**Lattice parameter b, formation energy, lattice parameter c and Fermi velocity of crystals of space group Pm**

Calculations with PBE, run in VASP, provide the lattice parameter b, formation energy, lattice parameter c and Fermi velocity of the 10 crystals of space group Pm in the table below.

| crystal | b (Å) | formation energy (eV/atom) | c (Å) | mean Fermi velocity (×10⁵ m/s) |
|---|---|---|---|---|
| YNbZnPd | 4.537 | -0.19 | 5.417 | 1.79 |
| Zn2PbBi | 4.243 | 0.10 | 5.715 | 9.40 |
| Zn2PbAs | 3.850 | 0.11 | 6.080 | 7.88 |
| Zn2PbSb | 4.169 | 0.11 | 5.631 | 9.36 |
| NbW2Mo | 4.527 | -0.07 | 5.325 | 7.44 |
| ScNbNi2 | 4.141 | -0.30 | 5.085 | 1.93 |
| ScNbVMo | 4.453 | 0.15 | 5.514 | 2.79 |
| Zn2SnPb | 4.176 | 0.09 | 5.679 | 11.08 |
| YNbZnNi | 4.242 | -0.05 | 5.285 | 1.89 |
| YNbZnPt | 4.457 | -0.37 | 5.247 | 2.49 |

The lattice parameter c and the Fermi velocity tend to rise together: a larger lattice parameter c usually comes with a higher Fermi velocity. The tendency does not hold for YNbZnPd and YNbZnPt. Although YNbZnPd has a larger lattice parameter c (5.417 Å against 5.247 Å), its Fermi velocity is lower than that of YNbZnPt (1.79 ×10⁵ m/s against 2.49 ×10⁵ m/s). Of all entries, Zn2SnPb has the highest Fermi velocity, at 11.08 ×10⁵ m/s, and YNbZnPd the lowest Fermi velocity, at 1.79 ×10⁵ m/s.